The density of states near the Fermi level and mean nearest-neighbour distance of the 19 crystals that contain nitrogen in the following table are calculated values, obtained with PBE+D3(BJ) as implemented in CP2K.

```
crystal	DOS within 0.2 eV of the Fermi level (states/eV per atom)	mean nearest-neighbour distance (Å)
AlP3N4 (Pmm2)	0.258	1.6926
AlBSbN (R3m)	0.143	1.8491
Al2GaAsN2 (P3m1)	0.197	2.0200
GaBSbN (P-6m2)	0.091	2.0275
AlGa2AsN2 (I-4m2)	0.063	2.0493
AlGa3As2N2 (P3m1)	0.129	2.1022
AlInSbN (P3m1)	0.212	2.1618
Ga3InAs2N2 (Amm2)	0.177	2.1727
GaInAsN (Pmm2)	0.234	2.1955
CuAgN (P6_3/mmc)	0.633	2.1957
Ga2SbAsN2 (I-4m2)	0.293	2.2087
GaSbAsN (Pmm2)	0.252	2.2386
Sn2INF4 (Pmmm)	0.766	2.2395
ZnAgN (P6_3/mmc)	0.114	2.2448
Sn2N (I4_1/amd)	0.440	2.3268
In2AsN (P-4m2)	0.141	2.3437
Al2AsN (P4/mmm)	0.181	2.3624
InN (WC type)	0.183	2.3822
In4Sb3N (P3m1)	0.223	2.5972
```

No consistent pattern links the mean nearest-neighbour distance to the density of states near the Fermi level among the crystals listed. It should be kept in mind that calculations like these leave open whether all of the crystals can be made, as some exist only on paper.